## Mean nearest-neighbour distance, formation energy and density of crystals of space group Pm

The table lists the mean nearest-neighbour distance, formation energy and density of 11 crystals of space group Pm, calculated with PBEsol in VASP 6.6.1. Unlike the other columns, the mean atomic mass is fixed by the formula alone.

| crystal | mean nearest-neighbour distance (Å) | formation energy (eV/atom) | density (g/cm³) | mean atomic mass (u) |
|---|---|---|---|---|
| Ga2In2Bi3Sb | 2.960 | 0.028 | 8.59 | 140 |
| Cd2Hg2Te3S | 2.678 | −0.262 | 6.77 | 130 |
| Zn2Hg4Te3Se3 | 2.605 | −0.261 | 7.31 | 129 |
| In3CuAg2Sn2 | 2.774 | 0.027 | 8.29 | 108 |
| Zn3Cd3Te4SeS | 2.562 | −0.433 | 5.64 | 96 |
| Al2Ni2Cu3Ag3 | 2.537 | 0.071 | 8.43 | 69 |
| Si2GeSnPbC3 | 2.030 | 0.605 | 6.43 | 61 |
| Zn3CdSn2O8 | 1.998 | −1.500 | 6.63 | 48 |
| Y2GaBP4 | 2.270 | −0.697 | 4.06 | 48 |
| ScAlGa2N4 | 1.929 | −1.073 | 4.70 | 33 |
| ScAl2BN4 | 1.742 | −1.287 | 3.41 | 21 |

The density ranges from 3.41 g/cm³ for ScAl2BN4 to 8.59 g/cm³ for Ga2In2Bi3Sb. Crystals with a higher mean atomic mass mostly have a higher density as well.

Cd2Hg2Te3S and Al2Ni2Cu3Ag3 run counter to this tendency. The mean atomic mass of Cd2Hg2Te3S (130 u) exceeds that of Al2Ni2Cu3Ag3 (69 u), whereas the density of Cd2Hg2Te3S (6.77 g/cm³) is lower than that of Al2Ni2Cu3Ag3 (8.43 g/cm³). Cd2Hg2Te3S is less dense than Al2Ni2Cu3Ag3 even though its atoms are heavier. The reason is the room its atoms take up, with a volume per atom of 31.9 Å³ against 13.5 Å³.